## Calculated density of states near the Fermi level, mean nearest-neighbour distance, density and Fermi velocity of crystals of three elements

The table below lists the density of states near the Fermi level, mean nearest-neighbour distance, density and Fermi velocity of 14 crystals of three elements, calculated with PBE in GPAW 26.7.0.

```
crystal                DOS within 0.2 eV of the Fermi level (states/eV per atom)  mean nearest-neighbour distance (Å)  density (g/cm³)  mean Fermi velocity (×10⁵ m/s)
GaIr2As (P-6m2)                                                             0.38                                 2.55            13.17                           7.458
TaCoRu2 (P4/mmm)                                                            1.15                                 2.70            13.17                           3.761
InNi2Bi (Immm)                                                              0.64                                 2.77            10.38                           5.245
MnCoPd2 (Pmmm)                                                              0.82                                 2.68             9.62                           3.089
CoCu2Ag (P2/m)                                                              0.85                                 2.62             9.18                           2.935
MnNi2Pd (I4/mmm)                                                            1.38                                 2.61             9.10                           2.038
TaAl2Ni (Heusler)                                                           0.85                                 2.68             8.24                           3.023
MnNiSb (half-Heusler)                                                       0.25                                 2.56             7.61                           7.883
HfTiSi2 (Cmmm)                                                              0.54                                 2.65             7.21                           3.901
MgIrAs2 (R3m)                                                               0.53                                 2.43             6.35                           4.735
Sr2LuIn (Heusler)                                                           0.55                                 3.60             5.38                           3.776
Li2CuSn (Heusler)                                                           0.30                                 2.74             5.16                          10.272
LiMgSb (half-Heusler)                                                       0.21                                 2.76             3.92                           5.839
CaZrP2 (R-3m)                                                               0.15                                 2.72             3.78                           5.616
```

For most pairs of crystals, the one with the higher density also has the higher density of states near the Fermi level. The trend does not hold for GaIr2As and TaAl2Ni. Although the density of GaIr2As is higher, at 13.17 g/cm³ compared with 8.24 g/cm³, its density of states near the Fermi level is lower: 0.38 states/eV per atom against 0.85 states/eV per atom. The trend also fails for InNi2Bi relative to MnNi2Pd. Although the density of InNi2Bi, at 10.38 g/cm³, is higher than the 9.10 g/cm³ of MnNi2Pd, the density of states near the Fermi level of InNi2Bi is lower, with 0.64 states/eV per atom compared with 1.38 states/eV per atom. A mean density of 10.66 g/cm³ is found for the 3 crystals that contain cobalt, compared with 7.30 g/cm³ for the rest. With a density of 9.18 g/cm³ for CoCu2Ag and 9.10 g/cm³ for MnNi2Pd, the two crystals are almost equal in this respect. Their density of states near the Fermi level, however, is 0.85 states/eV per atom and 1.38 states/eV per atom.